**Calculated maximum zone-centre phonon frequency without LO shift and elastic constant C44 of crystals with the rock-salt structure**

Calculations with SevenNet-0 in SevenNet 0.13.0 give the maximum zone-centre phonon frequency without LO shift and elastic constant C44 of the 7 crystals with the rock-salt structure listed below.

| crystal | max. phonon at Γ, no LO shift (cm⁻¹) | C44 (GPa) |
|---|---|---|
| HfN | 345.6 | 64.8 |
| InN | 267.3 | 79.7 |
| PbTe | 48.5 | 12.3 |
| YS | 228.2 | 12.8 |
| TaC | 353.3 | 86.3 |
| ScSb | 134.8 | 5.8 |
| LaS | 185.6 | 13.2 |

In general, the elastic constant C44 is higher where the maximum zone-centre phonon frequency without LO shift is higher, though not in every case. Compare HfN with InN: a higher maximum zone-centre phonon frequency without LO shift for HfN (345.6 cm⁻¹ against 267.3 cm⁻¹) comes with a lower elastic constant C44 (64.8 GPa against 79.7 GPa).